Point defects in crystals that contain selenium: maximum shift of a host atom and gap between filled and empty levels

The table lists maximum shift of a host atom and gap between filled and empty levels for 12 point defects in crystals that contain selenium, calculated with PBE+D3 in CP2K 2026.2.

| crystal | crystal structure | defect | max. shift of a host atom (Å) | gap between filled and empty levels (eV) |
|---|---|---|---|---|
| Sn4Se3S5 | Pm | Se-on-Sn antisite (site 3 of 4), cell of 24 atoms | 0.057 | 0.68 |
| Sb2TeSe2 | R3m | Te vacancy, +3% biaxial strain in the (0001) plane, cell of 34 atoms | 0.149 | 0.25 |
| Al4TeSe2S | P3m1 | Se vacancy (site 1 of 2), cell of 31 atoms | 0.193 | 0.34 |
| GeSeS | P3m1 | S vacancy (site 2 of 2), cell of 23 atoms | 0.292 | 0.00 |
| InSb3Te3Se3 | P1 | Se-on-Sb antisite (site 3 of 3), cell of 30 atoms | 0.310 | 0.00 |
| Cd2TeSe | P-4m2 | Cd vacancy, cell of 31 atoms | 0.400 | 0.00 |
| SnSeS | P2_1/m | Se vacancy, cell of 23 atoms | 0.458 | 0.40 |
| Sn4SeS7 | Pm | S vacancy (site 7 of 7), cell of 23 atoms | 0.689 | 0.32 |
| Al2SeS | P-6m2 | Se interstitial, cell of 33 atoms | 0.858 | 1.13 |
| Hg2TeSe | R3m | Te vacancy, cell of 27 atoms | 0.874 | 0.00 |
| Bi4Se3 | R-3m | C interstitial, cell of 29 atoms | 0.963 | 0.00 |
| SiSnSe2S2 | Pm | S vacancy (next to 2 Si and 1 Sn), cell of 23 atoms | 1.363 | 0.33 |

In this table, the maximum shift of a host atom and the gap between filled and empty levels are not related in any clear way. The maximum shift of a host atom hardly differs between the Se interstitial in Al2SeS and the Te vacancy in Hg2TeSe, at 0.858 Å and 0.874 Å, while the gap between filled and empty levels is 1.13 eV for the Se interstitial in Al2SeS and 0.00 eV for the Te vacancy in Hg2TeSe.